Substitution energy and density of states near the Fermi level of iodine-doped crystals that contain tellurium

The table below holds 11 iodine-doped crystals that contain tellurium. Its columns give the substitution energy and density of states near the Fermi level. The values come from calculations with PBE+D3(BJ) in GPAW.

```
crystal	crystal structure	defect	substitution energy (eV)	DOS within 0.4 eV of the Fermi level (states/eV per atom)
Sn2TeSeS2	P3m1	I-doped, +1% biaxial strain in the (0001) plane, cell of 24 atoms	-0.9	0.241
Hf4Te5Se3	P3m1	I-doped, cell of 36 atoms	-0.5	0.271
ZrTe2	CdI2 type	I-doped, −0.75% biaxial strain in the (0001) plane, cell of 27 atoms	-0.5	0.374
TiTe2	CdI2 type	I-doped, cell of 27 atoms	-0.4	0.522
TaMoTe2S2	P-6m2	I-doped, cell of 24 atoms	-0.2	0.493
HfSiTe	P4/nmm	I-doped, cell of 24 atoms	0.0	0.236
HfTiTe2Se2	P2/m	I-doped, cell of 24 atoms	0.2	0.365
Hf2TeSe3	P3m1	I-doped, cell of 24 atoms	0.3	0.252
Hf2Te2SeS	P3m1	I-doped, cell of 24 atoms	0.5	0.431
Pt2Te2SeS	P3m1	I-doped, cell of 24 atoms	0.8	0.353
Ta2W2TeSe7	P3m1	I-doped, cell of 36 atoms	1.0	0.404
```

Of all crystals in the table, I-doped TiTe2 has the highest density of states near the Fermi level, at 0.522 states/eV per atom. The lowest density of states near the Fermi level belongs to I-doped HfSiTe, at 0.236 states/eV per atom. There is no clear tendency linking the substitution energy to the density of states near the Fermi level here. The mean density of states near the Fermi level is 0.311 states/eV per atom for the 5 crystals that contain hafnium. It is 0.398 states/eV per atom for the others.

Each defect is neutral. The reference for its energy is exchange of atoms with the pure elements.